Crystals of three elements: computed effective electron mass and band gap

Calculations with PW91 in SIESTA were carried out for 8 crystals of three elements, and the resulting effective electron mass and band gap are collected in the table. All structures were relaxed with PBE before these calculations were carried out.

| crystal | structure | electron mass (mₑ) | band gap (eV) |
|---|---|---|---|
| ZrSiO4 | F-43m | 0.509 | 5.168 |
| HfSiO4 | F-43m | 0.507 | 5.116 |
| TiSiO4 | F-43m | 3.572 | 3.965 |
| Lu4Ti3O12 | R-3 | 1.432 | 2.701 |
| AlGa3O6 | Cm | 0.259 | 2.358 |
| In3BiO6 | R3 | 0.934 | 1.717 |
| ScInN2 | Pmmn | 0.241 | 1.661 |
| CdPbS2 | R3m | 0.731 | 1.180 |

- When effective electron mass is compared with band gap, no clear pattern is found for these crystals.
- A steady decrease in effective electron mass is seen when one element is replaced by the next one down its group: TiSiO4 3.572 mₑ, ZrSiO4 0.509 mₑ, HfSiO4 0.507 mₑ.
- The smallest effective electron mass is obtained for ScInN2 (0.241 mₑ) and the largest effective electron mass for TiSiO4 (3.572 mₑ).